Table 1 lists the mean nearest-neighbour distance and minimum direct gap of 11 films that contain caesium, calculated at the PBEsol level with VASP 6.6.1.

```
crystal,crystal structure,film,mean nearest-neighbour distance (Å),minimum direct gap (eV)
CsReO4(001),I4_1/amd,14.7 Å,1.9647,4.1
CsPbBr3(010),Pnma,6.8 Å,2.9836,3.4
CsCdBr3(10-10),P6_3/mmc,6.6 Å,2.9240,3.2
Cs2SnBrCl5(100),I4mm,3.7 Å,2.6909,2.8
CsGaSe3(010),P2_1/c,6.4 Å,2.6197,2.1
CsLuS2(11-20),P6_3/mmc,9.9 Å,2.7730,2.1
Cs2SnBr6(111),Fm-3m,6.2 Å,2.8574,1.8
Cs2CuAgCl4(001),–,"11 Å, Cu at the surface",2.6368,1.6
Cs2NiF6(110),Fm-3m,9.4 Å,2.0707,1.4
Cs2TeI6(111),Fm-3m,13.4 Å,3.1650,1.4
CsAuO(100),Cmcm,8.7 Å,2.3197,1.1
```

CsReO4(001) shows the largest minimum direct gap in the set, 4.1 eV, and CsAuO(100) the smallest, 1.1 eV. No clear relation between mean nearest-neighbour distance and minimum direct gap is apparent in this table.